For each of 11 crystals that contain lithium, the table shows the formation energy, shear modulus, elastic constant C12 and elastic constant C33. These figures were computed with PET-OMat-S, using UPET.

```
crystal	formation energy (eV/atom)	shear modulus (GPa)	C12 (GPa)	C33 (GPa)
Li2AgP (P6_3/mmc)	-0.5112	31.4	60	106
LiNd2AgSb4 (P-4m2)	-0.7775	30.7	47	68
Li2HfCoP2 (P-4m2)	-0.6947	29.5	50	113
LiScTe2 (R-3m)	-1.1850	21.9	20	55
Li2TiAu (P4/mmm)	-0.0444	21.4	50	68
Li4In2CoAg (R3m)	-0.1608	20.9	33	97
Li2Zn (P6/mmm)	-0.1445	17.2	18	82
RbLiSe (P4/nmm)	-1.1924	13.4	12	30
Ba2NaLiBi2 (P-62m)	-0.7633	11.7	18	49
Li3Au5 (P3m1)	-0.2290	11.1	71	93
Cs2KLiCl4 (P4mm)	-2.0302	3.8	14	11
```

There is a broad trend in the table. A higher elastic constant C12 tends to go with a higher elastic constant C33, though not in every case. Compare Li2TiAu with Li4In2CoAg. With 50 GPa against 33 GPa, Li2TiAu has the higher elastic constant C12. Its elastic constant C33, however, is lower, at 68 GPa against 97 GPa.